**Computed lattice parameter a and density, crystals of space group P4/mmm that contain aluminium**

Entries: 6 crystals of space group P4/mmm that contain aluminium. Columns: lattice parameter a and density, as calculated with MS-PBEl in VASP 6.6.1. The mean atomic mass follows directly from the formula and is not a calculated value.

```
crystal	a (Å)	mean atomic mass (u)	density (g/cm³)
BaAl2SnO6	3.82	41	6.204
AlCu	3.06	45	5.733
TiTaAl6	3.85	49	5.106
TaVAl6	3.81	49	5.349
TaAl6Cu	3.90	51	5.451
TaNbAl6	3.85	54	5.701
```

Of all entries, TaAl6Cu has the largest lattice parameter a at 3.90 Å, while AlCu has the smallest at 3.06 Å. The mean atomic mass and the lattice parameter a tend to rise together, with some exceptions. The comparison between AlCu and BaAl2SnO6 breaks the pattern. The mean atomic mass is 45 u for AlCu and 41 u for BaAl2SnO6, but the lattice parameter a of AlCu, 3.06 Å, is smaller than the 3.82 Å found for BaAl2SnO6.